### Calculated density of states near the Fermi level and work function of films that contain silicon

Below are the density of states near the Fermi level and work function of 9 films that contain silicon. All values come from calculations with PBEsol in VASP 6.6.1. Relaxation of the crystal structures had been done beforehand with PBE.

| crystal | crystal structure | film | DOS within 0.2 eV of the Fermi level (states/eV per atom) | work function (eV) |
|---|---|---|---|---|
| LuSi2(11-20) | P6/mmm | 8.2 Å | 0.3 | 4.042 |
| PtSi4(101) | P4/nbm | 7.3 Å | 0.3 | 4.650 |
| WMoSi4(100) | C2/m | 11.8 Å | 0.4 | 4.531 |
| NiSi(001) | – | 8 Å, Si at the surface | 0.5 | 4.574 |
| Ni2Si(110) | antifluorite | 16.9 Å | 0.6 | 4.923 |
| LaPt2SiGe(100) | P4/nmm | 6.5 Å | 0.6 | 4.049 |
| HfTiSi4(010) | Amm2 | 7.2 Å | 0.7 | 4.578 |
| WSi2(110) | I4/mmm | 4.6 Å | 0.8 | 4.489 |
| Ti2GaSi(010) | Pmc2_1 | 15.3 Å | 0.9 | 4.287 |

Of all entries, Ni2Si(110) shows the largest work function and LuSi2(11-20) the smallest, with 4.923 eV and 4.042 eV respectively. Across this set, the density of states near the Fermi level does not follow the work function in any clear way. Consider LuSi2(11-20) and LaPt2SiGe(100): the work functions are nearly equal, 4.042 eV and 4.049 eV, but the densities of states near the Fermi level are 0.3 states/eV per atom and 0.6 states/eV per atom.